## Single layers, with calculated minimum direct gap and mean nearest-neighbour distance

This table lists the minimum direct gap and mean nearest-neighbour distance of 13 single layers. All values were calculated with AM05 in SIESTA.

```
crystal     minimum direct gap (eV)  mean nearest-neighbour distance (Å)
GeBiSbTe4                      0.57                                2.996
MoTe2                          1.13                                2.730
SnPbSeS                        0.98                                2.706
MgBr2                          5.15                                2.699
Sn2SeS                         1.14                                2.661
AgBiSb2Se6                     0.29                                2.635
In2SeS                         1.80                                2.606
CdSnSeS                        0.82                                2.588
NbSeI2                         0.74                                2.568
GeSe                           1.28                                2.548
AgBiAs2Se6                     0.55                                2.477
Ga2SeS                         2.43                                2.416
Hg2MoO4                        2.39                                1.916
```

The largest minimum direct gap here is that of MgBr2, 5.15 eV, and the smallest is that of AgBiSb2Se6, 0.29 eV. Sorting by minimum direct gap does not put the crystals in any recognisable order of mean nearest-neighbour distance.